We consider 12 crystals of two elements. Their density and volume per atom were calculated at the PBE level with the unnamed plane-wave code and are listed in the table. The mean atomic mass is given for reference and follows from the formula, not from the calculations.

```
crystal,structure,mean atomic mass (u),density (g/cm³),volume per atom (Å³)
Hf3N4,Pm-3m,84.5,11.1,12.6
Hf4Cl3,Amm2,117.2,9.1,21.3
InHg,rock salt,157.7,9.1,28.9
Sn2Pb,I4/mmm,148.2,8.4,29.3
BaY2,CdI2 type,105.0,4.5,38.6
SiGe3,P3m1,61.5,4.5,22.9
Al3P2,P-3m1,28.6,2.7,17.5
B2C,P4/mmm,11.2,2.7,7.0
KF,I4/mmm,29.0,2.4,19.9
B2N,I4/mmm,11.9,2.4,8.2
Al5Cl2,P4/mmm,29.4,2.3,21.4
NaH,R3m,12.0,1.2,16.4
```

Crystals with a larger volume per atom tend to have a higher mean atomic mass as well, although the trend is not strict. KF runs against this trend. Its volume per atom is larger than that of Hf3N4 (19.9 Å³ against 12.6 Å³), yet its mean atomic mass is lower (29.0 u against 84.5 u). PBE usually gives volumes slightly larger than measured ones, and so densities that are slightly too low.